# Point defects in crystals that contain antimony: distance to the site's neighbours and maximum gap near the Fermi level

Listed: distance to the site's neighbours and maximum gap near the Fermi level of 14 point defects in crystals that contain antimony, computed with PBE in VASP 6.6.1.

```
crystal        crystal structure                             defect  mean distance to neighbours (Å)  max. gap near the Fermi level (eV)
Bi2Sb2Te5Se                    –                       20% I, sheet                             3.25                               0.578
Bi2Sb2Te4SeS                   –  Pb-doped, sheet, cell of 20 atoms                             3.19                               0.739
ScBiSb2Te3Se3                  –  Pb-doped, sheet, cell of 20 atoms                             3.14                               0.820
Sb2TeSe2                       –                      25% As, sheet                             3.04                               0.677
Li3Sb                      Fm-3m                           16.7% Pb                             2.99                               0.328
BiSb3Te6                       –  Cl-doped, sheet, cell of 20 atoms                             2.94                               0.542
Sb2Te3                         –                      25% Si, sheet                             2.90                               0.491
Zr2Rh2BiSb                   R3m         Sn-doped, cell of 24 atoms                             2.76                               1.042
Al2SbP                     P-4m2         Te-doped, cell of 32 atoms                             2.75                               0.510
Sb2S3                          –                      25% Cd, sheet                             2.68                               0.747
Al6Sb2As3P                    Cm         Se-doped, cell of 36 atoms                             2.61                               0.784
Al2SbAs                    P-4m2         Ge-doped, cell of 32 atoms                             2.50                               0.664
AlGa2SbAs2                    Cm         Ge-doped, cell of 36 atoms                             2.49                               0.254
Al6Sb4AsP                   C222         Ge-doped, cell of 24 atoms                             2.49                               0.710
```

The largest maximum gap near the Fermi level is found for Sn-doped Zr2Rh2BiSb (1.042 eV), the smallest for Ge-doped AlGa2SbAs2 (0.254 eV). No consistent trend links the distance to the site's neighbours to the maximum gap near the Fermi level across these crystals. Ge-doped Al2SbAs and Ge-doped AlGa2SbAs2 have nearly the same distance to the site's neighbours (2.50 Å and 2.49 Å), but their maximum gap near the Fermi level differs clearly: 0.664 eV against 0.254 eV.